The table reports densities of states near the Fermi level for 13 crystals that contain nitrogen. These values were not measured but calculated, with PBEsol in GPAW. No calculation is required for the mean atomic mass, which is determined by the formula.

\begin{tabular}{lrrr}
\hline
crystal & structure & DOS within 0.2 eV of the Fermi level (states/eV per atom) & mean atomic mass (u) \\
\hline
B3PN2 & P3m1 & 0.063 & 15 \\
TaNbCN & P6\_3mc & 0.304 & 75 \\
TaMoCN & Pmm2 & 0.113 & 76 \\
NbMnN & I4\_1md & 0.565 & 54 \\
TlGeN2 & P6\_3/mmc & 0.337 & 76 \\
TiTaCN & P3m1 & 0.745 & 64 \\
Pt3N & P6\_322 & 0.425 & 150 \\
ZrTi3N4 & I4/mmm & 0.407 & 36 \\
VWN2 & P4/mmm & 0.751 & 66 \\
TaNb4N5 & Amm2 & 0.111 & 62 \\
Ta2Nb3N5 & P-6m2 & 0.078 & 71 \\
HfNb4N5 & C2/m & 0.389 & 62 \\
Ti3CN & R-3 & 0.720 & 34 \\
\hline
\end{tabular}

The density of states near the Fermi level is highest for VWN2 (0.751 states/eV per atom) and lowest for B3PN2 (0.063 states/eV per atom). No clear relation between density of states near the Fermi level and mean atomic mass is apparent in this table. For the remaining crystals the mean density of states near the Fermi level is 0.314 states/eV per atom, whereas for the 3 crystals that contain titanium it is 0.624 states/eV per atom.